## Table of Young's modulus, Poisson's ratio and bulk modulus for crystals of space group Fmm2

The table covers 16 crystals of space group Fmm2. Their Young's modulus, Poisson's ratio and bulk modulus were obtained from calculations with PET-MAD-S 1.6 in UPET.

```
crystal       Young's modulus (GPa)  Poisson's ratio  bulk modulus (GPa)
TaWMoSi6                      369.6           0.1563              179.19
NbWMoSi6                      366.8           0.1613              180.46
Ta2W2C3N                      449.1           0.2333              280.65
ZrTa2NbSi2                    251.7           0.2381              160.15
Ga3InSb2As2                    78.3           0.2543               53.12
Al2GaBN4                      316.1           0.2620              221.33
Si3Ge                         108.5           0.2655               77.11
Ga2In2Sb3P                     68.0           0.2715               49.61
W10Si5Ge                      325.3           0.2831              249.92
Si3Sn                          85.5           0.2910               68.18
Ta2W2Mo                       216.6           0.3016              181.95
ScAl3Ga4P8                     91.8           0.3035               77.87
ZnCu2SnSe2S2                   72.1           0.3179               66.01
Cu2HgSiSe2S2                   69.1           0.3253               65.90
Th3LaZn2                       51.1           0.3466               55.50
Ag2HgSnTe2S2                   33.8           0.3753               45.21
```

- Of all entries, the Poisson's ratio is highest for Ag2HgSnTe2S2, at 0.3753, and lowest for TaWMoSi6, at 0.1563.
- Across the table, the Poisson's ratio largely falls as the Young's modulus rises.
- W10Si5Ge has a higher Young's modulus than Ga3InSb2As2, 325.3 GPa against 78.3 GPa, but a higher Poisson's ratio, 0.2831 against 0.2543. This runs against the trend.
- Crystals that contain molybdenum, 3 in total, average 0.2064 in Poisson's ratio. The remaining crystals average 0.2898.